Listed below are 9 crystals of space group P6_3mc together with their minimum direct gap, maximum zone-centre phonon frequency without LO shift, effective electron mass and electronic permittivity. The values come from r2SCAN calculations performed in the unnamed plane-wave code.

| crystal | minimum direct gap (eV) | max. phonon at Γ, no LO shift (cm⁻¹) | electron mass (mₑ) | electronic relative permittivity |
|---|---|---|---|---|
| CuCNO | 1.8 | 2408.67 | 0.65 | 3.81 |
| TiGeO4 | 4.9 | 1052.59 | 4.24 | 2.52 |
| GeSnO4 | 2.9 | 1050.47 | 0.32 | 2.32 |
| HfGeO4 | 5.2 | 1033.46 | 0.69 | 2.21 |
| Al2GaN3 | 3.8 | 865.85 | 0.27 | 4.56 |
| YAlCO | 2.5 | 796.95 | 0.49 | 6.73 |
| YGaCO | 2.9 | 661.63 | 0.63 | 7.16 |
| YInCO | 1.4 | 577.53 | 0.29 | 7.50 |
| ZnS | 2.7 | 342.00 | 0.20 | 5.42 |

In general, the electronic permittivity falls as the maximum zone-centre phonon frequency without LO shift rises, though not in every case. One departure concerns CuCNO and HfGeO4. The maximum zone-centre phonon frequency without LO shift is 2408.67 cm⁻¹ for CuCNO and 1033.46 cm⁻¹ for HfGeO4, while the electronic permittivity is 3.81 and 2.21 respectively, so the electronic permittivity of CuCNO is higher despite the higher maximum zone-centre phonon frequency without LO shift. The series YAlCO 6.73, YGaCO 7.16, YInCO 7.50 shows the electronic permittivity increasing steadily as one element moves down its group.